# Crystals of space group R3m: computed elastic constant C11, minimum optical phonon frequency, elastic constant C13 and mean nearest-neighbour distance

The elastic constant C11, minimum optical phonon frequency, elastic constant C13 and mean nearest-neighbour distance given below were computed for 12 crystals of space group R3m at the PET-MAD-S 1.6+D3(BJ) level, with UPET 0.3.1 used for all runs.

```
crystal      C11 (GPa)  min. optical phonon at Γ (cm⁻¹)  C13 (GPa)  mean nearest-neighbour distance (Å)
ZnPbTeSe            64                             25.7        8.9                               2.6826
Ga2TeSe             85                             51.3        9.9                               2.4975
InBiTeSe2           47                             30.8       20.4                               2.8721
Hg4Te3Se            61                             12.2       29.6                               2.7668
Al3GaBiAs3         111                             39.3       31.2                               2.4771
In5Sb3P2            85                             26.9       31.3                               2.6631
Al2Ga2InAs5        120                             39.6       33.4                               2.4568
In5As3P2           102                             31.8       37.5                               2.5772
B7Sb4P3            279                             60.2       44.8                               2.0670
GaBP2              217                            132.7       52.7                               2.0652
TiSi4C5            431                            121.2       63.8                               1.8903
Al2PN              208                            167.3       75.6                               2.0158
```

A higher elastic constant C11 mostly goes together with a smaller mean nearest-neighbour distance in this table. An exception is found for B7Sb4P3 and Al2PN: B7Sb4P3 has the higher elastic constant C11 of the two (279 GPa against 208 GPa), yet its mean nearest-neighbour distance is larger (2.0670 Å against 2.0158 Å). The lowest elastic constant C11 is obtained for InBiTeSe2 (47 GPa) and the highest elastic constant C11 for TiSi4C5 (431 GPa).